## Antimony-doped crystals: change in volume per atom and maximum atomic spin moment

The unnamed code was used to calculate the change in volume per atom and maximum atomic spin moment of 14 antimony-doped crystals with r2SCAN+rVV10, and the results were entered in the table.

| crystal | crystal structure | defect | change in volume (%) | max. spin moment of an atom (μB) |
|---|---|---|---|---|
| PbTiO3 | P4mm | Sb-doped, cell of 40 atoms | −1.0 | 0.123 |
| Ti3Pb2O8 | C2/m | Sb-doped, cell of 26 atoms | 0.5 | 0.314 |
| Al4SeC2S | I-4 | Sb-doped, cell of 64 atoms | 1.0 | 0.247 |
| Zn2Cd2SeS3 | R3m | Sb-doped, cell of 32 atoms | 1.4 | 0.276 |
| BeS | zinc blende | Sb-doped, cell of 54 atoms | 1.9 | 0.202 |
| Fe3Ge | Fm-3m | Sb-doped, cell of 32 atoms | 2.0 | 2.744 |
| BiFeO3 | R3c | Sb-doped, cell of 40 atoms | 2.2 | 3.882 |
| ZnGeN2 | P3m1 | Sb-doped, cell of 36 atoms | 2.6 | 0.142 |
| MnCo2Si | Heusler | Sb-doped, cell of 32 atoms | 2.7 | 3.249 |
| ZnS | P6_3mc | Sb-doped, cell of 36 atoms | 3.0 | 0.347 |
| MnAlGe | P4/nmm | Sb-doped, cell of 24 atoms | 3.3 | 2.939 |
| Mg2SiO4 | spinel | Sb-doped, cell of 56 atoms | 3.6 | 0.188 |
| CrF2 | P2_1/c | Sb-doped, −1.2% biaxial strain in the (100) plane, cell of 36 atoms | 3.8 | 3.095 |
| ZrSiO4 | I4_1/amd | Sb-doped, cell of 36 atoms | 4.2 | 0.133 |

Sb-doped ZrSiO4 showed the largest change in volume per atom in the table (4.2 %), while the smallest change in volume per atom, −1.0 %, was found for Sb-doped PbTiO3. No clear relation between the change in volume per atom and the maximum atomic spin moment appeared in this table. A mean change in volume per atom of 3.5 % was found for the 3 crystals that contain silicon, compared with 1.9 % for the remainder.